For this exercise we take 9 films that contain silicon and tabulate their mean nearest-neighbour distance and surface energy. Every value was calculated with SevenNet-l3i5, using SevenNet.

| crystal | crystal structure | film | mean nearest-neighbour distance (Å) | surface energy (J/m²) |
|---|---|---|---|---|
| ZrSiC2(11-20) | P6_3mc | 8.3 Å | 1.9480 | 0.74 |
| Si2GeC(11-20) | R3m | 6.7 Å | 2.0123 | 0.76 |
| SnGeSiC(11-20) | P3m1 | 7.4 Å | 2.0436 | 0.83 |
| TiNiSi2(100) | Pmn2_1 | 7.6 Å | 2.4083 | 1.29 |
| PtSi(010) | Pnma | 5.5 Å | 2.4179 | 1.35 |
| Co2NiSi6(110) | Immm | 6.1 Å | 2.3017 | 1.40 |
| WMoSi3Ge(010) | Amm2 | 9.1 Å | 2.5491 | 1.49 |
| Ti2Si3Ge(001) | P2/c | 4.3 Å | 2.6252 | 1.53 |
| Ta3Si5Ge(001) | C2 | 19.8 Å | 2.5985 | 1.70 |

The mean nearest-neighbour distance is largest for Ti2Si3Ge(001) (2.6252 Å) and smallest for ZrSiC2(11-20) (1.9480 Å). Crystals with a larger mean nearest-neighbour distance tend, on the whole, to have a higher surface energy as well. This does not hold for every pair. Although the mean nearest-neighbour distance of TiNiSi2(100) (2.4083 Å) is larger than that of Co2NiSi6(110) (2.3017 Å), the surface energy of TiNiSi2(100) is lower: 1.29 J/m² against 1.40 J/m².